Films with (110) faces, computed work function and density of states near the Fermi level

Below are work function and density of states near the Fermi level of 8 films with (110) faces. The values come from LDA calculations run in Quantum ESPRESSO.

```
crystal        crystal structure                     film  work function (eV)  DOS within 0.2 eV of the Fermi level (states/eV per atom)
MnIr(110)                 P4/mmm                    3.7 Å               5.369                                                       1.46
HgPd(110)                      –  11 Å, Hg at the surface               4.852                                                       0.35
TiRu(110)              CsCl type                   10.7 Å               4.776                                                       0.67
TiNiCu(110)                 I4mm                    4.3 Å               4.656                                                       0.88
LiInO(110)                P4/mmm                    8.3 Å               4.330                                                       0.15
Hf2Cu(110)                I4/mmm                    8.8 Å               4.221                                                       1.17
HfTi2(110)                  C2/m                    8.6 Å               3.673                                                       1.39
SrMgScCd(110)               P4mm                    5.2 Å               3.350                                                       0.97
```

The table gives no clear connection between work function and density of states near the Fermi level. MnIr(110) has the largest work function, 5.369 eV. SrMgScCd(110) has the smallest, 3.350 eV.